Crystals with the cubic perovskite structure: band gaps

Using VASP with G0W0@PBE, we computed the band gaps of 10 crystals with the cubic perovskite structure. The results are listed in the table. Before these calculations, all structures had been relaxed with PBE. Unlike the other columns, the mean atomic mass did not come from the calculations, since it follows from the formula alone.

```
crystal	band gap (eV)	mean atomic mass (u)
RbTaO3	2.98	62.9
SrHfO3	5.42	62.8
PbTiO3	3.03	60.6
CaHfO3	4.98	53.3
BaTiO3	3.03	46.6
CsMgF3	10.22	42.8
LaAlO3	4.70	42.8
MgAgF3	4.98	37.8
RbMgF3	10.86	33.4
KMgF3	11.09	24.1
```

Crystals with a higher mean atomic mass tended to have a smaller band gap. SrHfO3 and BaTiO3 went against this. With 62.8 u, SrHfO3 had a higher mean atomic mass than BaTiO3, which had 46.6 u. Even so, the band gap of SrHfO3, 5.42 eV, was larger than that of BaTiO3, 3.03 eV. The mean band gap was 4.02 eV for the 6 crystals that contain oxygen and 9.29 eV for the remaining ones.